Below are the volume per atom and formation energy of 12 crystals of space group P2/m. Every value was computed with PBEsol using VASP.

\begin{tabular}{lrr}
\hline
crystal & volume per atom (Å³) & formation energy (eV/atom) \\
\hline
Ni5Pd & 11.182 & 0.044 \\
MnFeCo3Pd3 & 12.529 & 0.033 \\
Ca4Li5Al3 & 23.205 & -0.144 \\
LiAu2Pt & 15.534 & -0.264 \\
Ge2Sn4Te3Se3 & 26.853 & -0.282 \\
TaVTe4 & 25.201 & -0.320 \\
NiPd2IrSi8 & 14.917 & -0.405 \\
MgAgHBr2 & 20.411 & -0.598 \\
Al8CoNi4Pt & 13.257 & -0.669 \\
Al7Ni5Pt2 & 12.492 & -0.756 \\
CrWMoO9 & 14.209 & -1.804 \\
Mg4ZnSnO6 & 10.579 & -2.147 \\
\hline
\end{tabular}

We see no consistent pattern between the volume per atom and the formation energy among these entries. The 4 crystals that contain nickel have a mean volume per atom of 12.962 Å³, compared with 18.565 Å³ for the rest. Ge2Sn4Te3Se3 has the largest volume per atom in the table, at 26.853 Å³, while Mg4ZnSnO6 has the smallest volume per atom, at 10.579 Å³.